The following table covers 10 crystals of space group I4/mmm. The phonon-limited resistivity at 300 K, density of states near the Fermi level and c-axis Drude plasma energy given there were calculated in the unnamed plane-wave code with r2SCAN.

| crystal | resistivity from phonons at 300 K (μΩ cm) | DOS within 0.2 eV of the Fermi level (states/eV per atom) | c-axis Drude plasma energy (eV) |
|---|---|---|---|
| SrNi2Ge2 | 43 | 0.587 | 4.649 |
| LuAu2 | 8 | 0.307 | 5.285 |
| Zr3C2N | 16 | 0.208 | 5.288 |
| Ti3C2N | 15 | 0.250 | 5.373 |
| Hf3C2N | 13 | 0.181 | 5.640 |
| Ni3Sn | 7 | 0.613 | 6.429 |
| Ta3Nb2 | 18 | 1.425 | 7.999 |
| Ag3Au | 3 | 0.261 | 8.601 |
| Cu2Ag | 3 | 0.288 | 8.639 |
| Al3Cu | 4 | 0.329 | 10.210 |

Crystals with a higher phonon-limited resistivity at 300 K tend, on the whole, to have a lower c-axis Drude plasma energy. This does not hold for Ta3Nb2 and LuAu2. The phonon-limited resistivity at 300 K of Ta3Nb2 is higher, at 18 μΩ cm against 8 μΩ cm, but its c-axis Drude plasma energy is higher, at 7.999 eV against 5.285 eV.